Scope: 12 crystals that contain tin. Quantities: densities of states near the Fermi level. Method: PBEsol, run in CP2K. Structures: relaxed in advance with r2SCAN, not with the method used for these values. The mean atomic mass is not a calculated result. It follows from the chemical formula.

| crystal | DOS within 0.2 eV of the Fermi level (states/eV per atom) | mean atomic mass (u) |
|---|---|---|
| Nb6GaSn (Pm-3) | 1.54 | 93 |
| Cu3Sn (P6_3/mmc) | 0.26 | 77 |
| CuAg2Sn (Pmmn) | 0.29 | 99 |
| Nb3Co3Si2GeSn (Pm) | 0.84 | 70 |
| Ag3Sn (Pmmn) | 0.26 | 111 |
| Nb3Ni3Si2GeSn (Pm) | 0.61 | 70 |
| Cu2SnS3 (Imm2) | 0.06 | 57 |
| V6GeSn (Pm-3) | 1.54 | 62 |
| AuSn8Sb (C222) | 0.47 | 127 |
| In2Ni3Sn (P6/mmm) | 0.56 | 87 |
| V6AlSn (Pm-3) | 1.71 | 56 |
| Sr2RuSnO6 (I4/m) | 0.40 | 49 |

The data give no clear link between the density of states near the Fermi level and the mean atomic mass. The density of states near the Fermi level ranges from 0.06 states/eV per atom for Cu2SnS3 to 1.71 states/eV per atom for V6AlSn. The 3 crystals that contain copper have a mean density of states near the Fermi level of 0.20 states/eV per atom. The others average 0.88 states/eV per atom.

Whether all listed crystals can be made is not established by these calculations. Some are known only on paper.